The table lists the volume per atom, bulk modulus and density of 13 crystals that contain nitrogen, calculated with PBE+D4 in CP2K. The mean atomic mass is not a calculated result but follows directly from the chemical formula.

```
crystal	structure	volume per atom (Å³)	bulk modulus (GPa)	mean atomic mass (u)	density (g/cm³)
Al3BN4	P-43m	9.2	224	18	3.34
Al2PN	Pmc2_1	14.6	127	25	2.81
ZnSiN2	R3m	10.6	178	30	4.78
InBPN	P3m1	13.8	132	43	5.12
GaInN2	P3m1	13.7	147	53	6.44
AlGa2As2N	I-4m2	18.6	90	55	4.91
InN	rock salt	12.9	168	64	8.30
InN	zinc blende	15.9	128	64	6.72
In2PN	Pmc2_1	20.4	88	69	5.59
LaN	rock salt	18.5	127	76	6.87
AlIn2Sb2N	P3m1	26.0	54	86	5.48
BaCa2BiN	P4/mmm	27.7	47	88	5.27
Ba2CaBiN	P4/mmm	31.4	41	108	5.69
```

Al3BN4 shows the highest bulk modulus in the table (224 GPa), while Ba2CaBiN shows the lowest bulk modulus (41 GPa). As the bulk modulus increases, the volume per atom tends to decrease. InN (zinc blende) has a higher bulk modulus than Al2PN (128 GPa against 127 GPa), yet its volume per atom is larger, at 15.9 Å³ against 14.6 Å³.

These calculations do not show whether every crystal listed can actually be made. Some are known only on paper.